# Minimum direct gap, effective hole mass and formation energy of crystals that contain yttrium

In this exercise we look at 7 crystals that contain yttrium. For each one, the minimum direct gap, effective hole mass and formation energy were calculated with PBE, using GPAW 26.7.0.

```
crystal    structure  minimum direct gap (eV)  hole mass (mₑ)  formation energy (eV/atom)
Y3Sc2InN6       P3m1                     1.06             0.4                     -1.3987
YAgSO           Pmm2                     1.16             1.1                     -1.6340
CsYTi2O6      P4/mmm                     1.76             1.5                     -2.8128
YNbO4         I4_1md                     2.94             2.1                     -3.0861
YTaO4          I-4m2                     3.04             2.9                     -3.2008
Y6TaNbO14       C2/m                     3.08             1.8                     -3.3899
YScO3           P2/m                     4.00             0.9                     -3.4579
```

Reading down the formation energy column, Y3Sc2InN6 has the highest value at -1.3987 eV/atom, and YScO3 has the lowest at -3.4579 eV/atom. Ordering the table by formation energy turns the order by minimum direct gap completely upside down.